The minimum optical phonon frequency and volume per atom of 10 crystals of space group P-6m2 fill the table below. None of these numbers is measured. Quantum ESPRESSO 7.5 computes them all with LDA.

\begin{tabular}{lrr}
\hline
crystal & min. optical phonon at Γ (cm⁻¹) & volume per atom (Å³) \\
\hline
CsBa2PI2 & 38.9 & 40.5 \\
Ca2TeS & 74.9 & 31.9 \\
MoTeSe & 29.1 & 21.6 \\
BAs & 28.0 & 17.7 \\
GaBAsN & 31.7 & 15.4 \\
YAlN2 & -362.2 & 13.5 \\
InAlN2 & -333.1 & 12.2 \\
ZrHfN2 & 167.7 & 11.4 \\
ZrMoN2 & 141.2 & 10.5 \\
GaAlN2 & -288.6 & 10.2 \\
\hline
\end{tabular}

In these crystals, the volume per atom does not follow the minimum optical phonon frequency in any clear way. In this table, a negative phonon frequency stands for an imaginary one. An imaginary frequency tells us that the structure is not stable in this form.